This table reports calculated band gaps for 10 crystals that contain gallium. The calculations used LDA in ABINIT. Mean atomic masses were determined from the formulas and are not computed results.

| crystal | mean atomic mass (u) | band gap (eV) |
|---|---|---|
| AlGa2P3 (P3m1) | 43.23 | 1.40 |
| GaInN2 (Pmn2_1) | 53.14 | 0.63 |
| GaInP2 (P3m1) | 61.62 | 0.63 |
| AlGa2As3 (P3m1) | 65.20 | 0.78 |
| ZrGaNi2 (Heusler) | 69.58 | 0.00 |
| Ga2SbP (I-42d) | 73.05 | 0.88 |
| AlGa2Sb3 (P3m1) | 88.62 | 0.30 |
| AlGa3Sb4 (P-43m) | 90.40 | 0.34 |
| GaInSbAs (P3m1) | 95.31 | 0.00 |
| HfGaAu2 (Heusler) | 160.54 | 0.00 |

For the majority of entries, a larger band gap is accompanied by a lower mean atomic mass. Comparing AlGa3Sb4 with ZrGaNi2 gives a counterexample. The band gap of AlGa3Sb4 (0.34 eV) exceeds that of ZrGaNi2 (0.00 eV), while the mean atomic mass of AlGa3Sb4 (90.40 u) is higher than that of ZrGaNi2 (69.58 u). Averaged over the 3 crystals that contain phosphorus, the band gap is 0.97 eV. For the remaining crystals, the mean is 0.29 eV.